### Tabulated band gaps of crystals that contain carbon

For 12 crystals that contain carbon, the band gaps were calculated with r2SCAN+D3(BJ) in GPAW. The results are given in the following table. Prior to these calculations, all structures were relaxed with PBE+D3(BJ). The values of mean atomic mass were taken from the formulas and are not outputs of the calculations.

| crystal | structure | mean atomic mass (u) | band gap (eV) |
|---|---|---|---|
| H6CNF | R3m | 5.67 | 6.667 |
| LiH4C3N3O4 | P-1 | 10.20 | 5.120 |
| NaH4C3N3O4 | P-1 | 11.27 | 5.088 |
| SiC | P6_3/mmc | 20.05 | 1.195 |
| SiC | P6_3mc | 20.05 | 2.420 |
| ZnSiCS | R3m | 34.38 | 0.000 |
| Ge2CO2 | I-4m2 | 37.85 | 1.899 |
| GeC | wurtzite | 42.32 | 2.701 |
| GeC | rock salt | 42.32 | 0.000 |
| GeC | P6_3/mmc | 42.32 | 1.093 |
| BeSiTeC | R3m | 44.18 | 0.000 |
| GePbCS | P3m1 | 80.98 | 0.000 |

The band gap tends to decrease as the mean atomic mass increases. Crystals whose mean atomic mass is higher mostly show a smaller band gap. This does not hold for GeC (wurtzite) and SiC (P6_3/mmc). The mean atomic mass is 42.32 u for GeC (wurtzite) and 20.05 u for SiC (P6_3/mmc), whereas the band gap is 2.701 eV for GeC (wurtzite) and 1.195 eV for SiC (P6_3/mmc), so that the band gap of GeC (wurtzite) is larger. Averaged over the 3 crystals that contain hydrogen, the band gap is 5.625 eV. For the others, the average is 1.034 eV.